Below, the table shows the minimum direct gap and effective electron mass of 7 crystals that contain selenium, as we calculate them with LDA in FLEUR MaX-R8.1. The calculations use crystal structures that we relax beforehand with r2SCAN+D3(BJ).

| crystal | structure | minimum direct gap (eV) | electron mass (mₑ) |
|---|---|---|---|
| HfSe2 | CdI2 type | 1.3 | 0.4 |
| Al2SeS | Cm | 2.1 | 0.5 |
| ScAlSe3 | P3m1 | 1.1 | 0.2 |
| SnSeS | P3m1 | 1.2 | 0.3 |
| Al2SeS | P-6m2 | 2.2 | 0.5 |
| SiSeS | P3m1 | 1.3 | 0.3 |
| GaInSeS | P6_3mc | 0.7 | 0.1 |

Most crystals follow one pattern here: the larger the minimum direct gap, the larger the effective electron mass. The mean effective electron mass is 0.4 mₑ for the 3 crystals that contain aluminium, compared with 0.3 mₑ for the rest of the table.